### Crystals of space group C2/m that contain oxygen: calculated density and volume per atom

I calculated the density and volume per atom of 12 crystals of space group C2/m that contain oxygen with PET-OMAD-S+D3(BJ) in UPET 0.3.1 and list the results in the table below. Note on the mass column: these values follow from the formulas and were not computed.

```json
[
  {"crystal": "TaNO", "mean atomic mass (u)": 70, "density (g/cm³)": 8.823, "volume per atom (Å³)": 13.23},
  {"crystal": "ZrHf2TiO8", "mean atomic mass (u)": 52, "density (g/cm³)": 7.348, "volume per atom (Å³)": 11.75},
  {"crystal": "HfGe3O8", "mean atomic mass (u)": 44, "density (g/cm³)": 7.249, "volume per atom (Å³)": 10.01},
  {"crystal": "In2O3", "mean atomic mass (u)": 56, "density (g/cm³)": 7.093, "volume per atom (Å³)": 13.00},
  {"crystal": "HfSi2Ge4SnO16", "mean atomic mass (u)": 37, "density (g/cm³)": 6.500, "volume per atom (Å³)": 9.58},
  {"crystal": "Ge3SnO8", "mean atomic mass (u)": 39, "density (g/cm³)": 6.468, "volume per atom (Å³)": 9.94},
  {"crystal": "Ba2LaNbO6", "mean atomic mass (u)": 60, "density (g/cm³)": 6.362, "volume per atom (Å³)": 15.73},
  {"crystal": "Ga2O3", "mean atomic mass (u)": 37, "density (g/cm³)": 5.981, "volume per atom (Å³)": 10.41},
  {"crystal": "NbGaO4", "mean atomic mass (u)": 38, "density (g/cm³)": 5.090, "volume per atom (Å³)": 12.32},
  {"crystal": "Mg3ZnO4", "mean atomic mass (u)": 25, "density (g/cm³)": 4.547, "volume per atom (Å³)": 9.23},
  {"crystal": "Li2AlGaO4", "mean atomic mass (u)": 22, "density (g/cm³)": 4.418, "volume per atom (Å³)": 8.20},
  {"crystal": "Al2O3", "mean atomic mass (u)": 20, "density (g/cm³)": 3.649, "volume per atom (Å³)": 9.28}
]
```

I find the highest density for TaNO and the lowest for Al2O3, at 8.823 g/cm³ and 3.649 g/cm³ respectively. A higher density mostly goes along with a higher mean atomic mass in this set. An exception is found for HfGe3O8 and Ba2LaNbO6: the density of HfGe3O8 is higher (7.249 g/cm³ against 6.362 g/cm³), yet its mean atomic mass is lower (44 u against 60 u). Density is the mean atomic mass divided by the volume per atom. Thus Ba2LaNbO6, with a volume per atom of 15.73 Å³ against 10.01 Å³ for HfGe3O8, ends up less dense although its atoms are heavier. The series Al2O3 3.649 g/cm³, Ga2O3 5.981 g/cm³, In2O3 7.093 g/cm³ shows a steady rise in density from one member to the next. Ge3SnO8 and Ba2LaNbO6 have nearly the same density (6.468 g/cm³ and 6.362 g/cm³) but clearly different mean atomic masses (39 u and 60 u). Among the crystals, 3 contain gallium. Their mean density is 5.163 g/cm³, compared with 6.449 g/cm³ for the others.